In this round I calculated mean nearest-neighbour distance, phonon-limited resistivity at 300 K and electron–phonon coupling constant for 7 crystals of three elements using the unnamed code with r2SCAN, and I list the values here.

| crystal | structure | mean nearest-neighbour distance (Å) | resistivity from phonons at 300 K (μΩ cm) | electron–phonon coupling λ |
|---|---|---|---|---|
| Hf3TiN4 | P4/mmm | 2.190 | 25.9 | 1.20 |
| Al2CuIr | Heusler | 2.586 | 11.6 | 0.59 |
| Ga2Cu3Ag | P3m1 | 2.588 | 8.2 | 0.48 |
| CuAgSn | R-3m | 2.603 | 10.4 | 0.37 |
| BaMgAl3 | I-4m2 | 2.910 | 23.2 | 0.31 |
| Ti2TaGe6 | C222 | 2.658 | 19.0 | 0.30 |
| MgNiSb | half-Heusler | 2.612 | 8.6 | 0.27 |

- Of the crystals in the table, BaMgAl3 has the largest mean nearest-neighbour distance (2.910 Å) and Hf3TiN4 the smallest mean nearest-neighbour distance (2.190 Å).
- I see a general tendency for a larger mean nearest-neighbour distance to go with a smaller electron–phonon coupling constant.
- The trend fails for BaMgAl3 and MgNiSb. BaMgAl3 leads in mean nearest-neighbour distance, 2.910 Å to 2.612 Å, and yet its electron–phonon coupling constant of 0.31 is larger than the 0.27 of MgNiSb.